Each of the 11 films that contain gallium in the table was calculated with HSE06@PBE using GPAW, and the columns give their electron affinity, minimum direct gap and ionisation energy. The geometries entering these calculations come from an earlier relaxation with r2SCAN.

| crystal | crystal structure | film | electron affinity (eV) | minimum direct gap (eV) | ionisation energy (eV) |
|---|---|---|---|---|---|
| Al4GaP5(100) | Imm2 | 5.8 Å | 4.87 | 1.279 | 6.020 |
| Al2GaAsP2(010) | Imm2 | 5.9 Å | 4.80 | 1.287 | 5.890 |
| AlGa2Sb3(100) | Imm2 | 8.7 Å | 3.69 | 1.343 | 4.924 |
| AlGa2As3(010) | Imm2 | 6.0 Å | 4.72 | 1.401 | 5.633 |
| AlGa2Sb2As(100) | Imm2 | 4.3 Å | 3.82 | 1.416 | 5.235 |
| GaAgO2(11-20) | R-3m | 9.0 Å | 4.30 | 1.938 | 6.242 |
| AlGa2As2P(010) | Cm | 7.9 Å | 3.81 | 2.081 | 5.641 |
| Ga4InP5(010) | Cm | 7.8 Å | 3.81 | 2.194 | 5.752 |
| AlGa2N3(100) | Cmc2_1 | 4.7 Å | 3.67 | 2.690 | 6.364 |
| AlGaS3(010) | Cc | 9.6 Å | 3.98 | 3.126 | 7.104 |
| GaAlN2(100) | Pca2_1 | 13.6 Å | 3.05 | 3.580 | 6.532 |

There is a general tendency in the table for the electron affinity to be smaller when the minimum direct gap is larger. The trend does not hold for AlGaS3(010) and AlGa2Sb3(100). With 3.126 eV, AlGaS3(010) has the larger minimum direct gap (against 1.343 eV for AlGa2Sb3(100)), but its electron affinity is larger: 3.98 eV against 3.69 eV. Of the crystals listed, GaAlN2(100) has the largest minimum direct gap, 3.580 eV, and Al4GaP5(100) the smallest, 1.279 eV. Averaged over the 4 crystals that contain arsenic, the minimum direct gap is 1.546 eV. For the remaining crystals the mean is 2.307 eV.